**Static permittivity, mean nearest-neighbour distance and Young's modulus for a set of crystals of space group P1 that contain oxygen**

For 8 crystals of space group P1 that contain oxygen, the table gives the static permittivity, mean nearest-neighbour distance and Young's modulus. These are calculated values, obtained with PBEsol in VASP.

| crystal | static relative permittivity | mean nearest-neighbour distance (Å) | Young's modulus (GPa) |
|---|---|---|---|
| SiGe3N4O2 | 7.2 | 1.73 | 162.35 |
| BPS3O | 7.9 | 1.72 | 83.84 |
| ZrTiSi2N4O2 | 10.4 | 1.72 | 127.46 |
| Ti3GeN4O2 | 10.7 | 1.82 | 81.80 |
| YScSiGeO7 | 11.1 | 1.77 | 140.32 |
| ScInSiGeO7 | 11.2 | 1.76 | 146.78 |
| ZrHf2SnO8 | 18.6 | 2.04 | 230.07 |
| Ta2SbAsO8 | 22.8 | 1.91 | 127.21 |

The static permittivity mostly follows the mean nearest-neighbour distance. Crystals whose mean nearest-neighbour distance is larger generally show a higher static permittivity. There are exceptions, Ti3GeN4O2 among them. Its mean nearest-neighbour distance (1.82 Å) is larger than that of ScInSiGeO7 (1.76 Å), while its static permittivity (10.7) is lower than that of ScInSiGeO7 (11.2).